A table of point defects in crystals that contain boron with their distance to the site's neighbours and change in volume per atom

The following table holds 12 point defects in crystals that contain boron. For each of them the distance to the site's neighbours and change in volume per atom were calculated with SevenNet-l3i5, and the program used was SevenNet.

| crystal | crystal structure | defect | mean distance to neighbours (Å) | change in volume (%) |
|---|---|---|---|---|
| FeNiB2 | Amm2 | Ag-doped, cell of 24 atoms | 2.3327 | 4.78 |
| BSbO4 | I4_1/amd | 12.5% Mo | 2.1013 | 0.24 |
| Ta3Nb3B4C2 | P-3m1 | Cl-doped, cell of 36 atoms | 2.5198 | 2.37 |
| B4C | R-3m | 2.08% Si | 1.9208 | 1.41 |
| Mg3Ni20B6 | Fm-3m | Co-doped, cell of 29 atoms | 2.0840 | −0.11 |
| MoB2 | R-3m | 12.5% Re | 2.3484 | −0.44 |
| B6O | R-3m | 25% N | 1.4820 | −0.07 |
| SrZrB4C4 | P4/m | Y-doped, cell of 40 atoms | 2.6445 | −1.59 |
| CrMoB4 | R-3m | 12.5% P | 1.9348 | 7.68 |
| LaYRh6B2 | P4/mmm | 16.7% Ir | 2.1452 | 0.18 |
| VFeB2 | Amm2 | Al-doped, cell of 28 atoms | 2.2632 | 1.40 |
| CuBS2 | I-42d | Be-doped, cell of 32 atoms | 2.0873 | 1.91 |

The change in volume per atom is largest for CrMoB4 with 12.5% P, at 7.68 %, and smallest for Y-doped SrZrB4C4, at −1.59 %. Knowing the distance to the site's neighbours of a crystal in this table tells us little about its change in volume per atom. With distances to the site's neighbours of 1.9208 Å and 1.9348 Å, B4C with 2.08% Si and CrMoB4 with 12.5% P are almost alike in this respect, yet the change in volume per atom is 1.41 % for the one and 7.68 % for the other.